## Table of minimum direct gaps for crystals of space group P4/mmm

The table below gives the minimum direct gaps of 11 crystals of space group P4/mmm, calculated with LDA (VWN) in FLEUR. The crystal structures were relaxed beforehand with a different method, r2SCAN. Unlike the other columns, the mean atomic mass needs no calculation, since the formula alone fixes it.

```
crystal    minimum direct gap (eV)  mean atomic mass (u)
Al5GaN6                      3.171                 24.06
Al5InN6                      3.388                 27.81
BaZrAl2O6                    2.087                 37.85
LaYSc2O6                     2.524                 41.37
BaZrGa2O6                    2.194                 46.40
BaSrZr2O6                    3.220                 50.34
HfAl2PbO6                    2.996                 53.56
TaO2F                        2.410                 57.99
Ba2HfTiO6                    1.878                 59.70
TaAlPb2O6                    1.438                 71.83
SnPb3Te4                     0.345                156.34
```

Here mean atomic mass and minimum direct gap tend to go in opposite directions: where the mean atomic mass is higher, the minimum direct gap is mostly smaller. HfAl2PbO6 and BaZrAl2O6 run against this: HfAl2PbO6 has the higher mean atomic mass (53.56 u against 37.85 u), yet its minimum direct gap is larger (2.996 eV against 2.087 eV).